## Silicon vacancies in crystals that contain silicon compared by maximum shift of a host atom, outward shift of the neighbours and defect formation energy

We calculated the maximum shift of a host atom, outward shift of the neighbours and defect formation energy of 9 silicon vacancies in crystals that contain silicon with SevenNet-l3i5+D3(BJ), using SevenNet 0.13.0, and collect the values below.

| crystal | crystal structure | defect | max. shift of a host atom (Å) | mean outward shift of neighbours (Å) | defect formation energy (eV) |
|---|---|---|---|---|---|
| ZrHfSi2O8 | I-4m2 | Si vacancy (site 2 of 2), cell of 35 atoms | 0.13 | 0.1 | 14.7 |
| SiGeO4 | P-42_1m | Si vacancy, cell of 23 atoms | 0.14 | 0.1 | 14.8 |
| WSi2 | P6_222 | Si vacancy, cell of 26 atoms | 0.17 | 0.0 | 0.5 |
| W2MoSi6 | C222 | Si vacancy (next to 1 Mo, 5 Si and 4 W), cell of 35 atoms | 0.21 | −0.1 | 1.2 |
| Si5GeN8 | Pm | Si vacancy (site 2 of 5), cell of 27 atoms | 0.21 | 0.1 | 11.4 |
| Si4SnC5 | I-4 | Si vacancy, cell of 29 atoms | 0.25 | 0.2 | 7.2 |
| In2Si2O7 | C2/m | Si vacancy, cell of 32 atoms | 0.29 | 0.0 | 15.0 |
| SiGeN2O | Cm | Si vacancy, cell of 29 atoms | 0.35 | 0.1 | 12.7 |
| TiSi2O6 | C222 | Si vacancy, cell of 35 atoms | 1.22 | −0.3 | 13.1 |

Across the table, the outward shift of the neighbours and the defect formation energy vary without a clear connection. Of all entries, the Si vacancy in In2Si2O7 has the highest defect formation energy, 15.0 eV, and the Si vacancy in WSi2 the lowest, 0.5 eV. The 5 crystals that contain oxygen have a mean defect formation energy of 14.1 eV, the others one of 5.1 eV. All defects are treated as neutral. Their energies refer to exchange of atoms with the pure elements.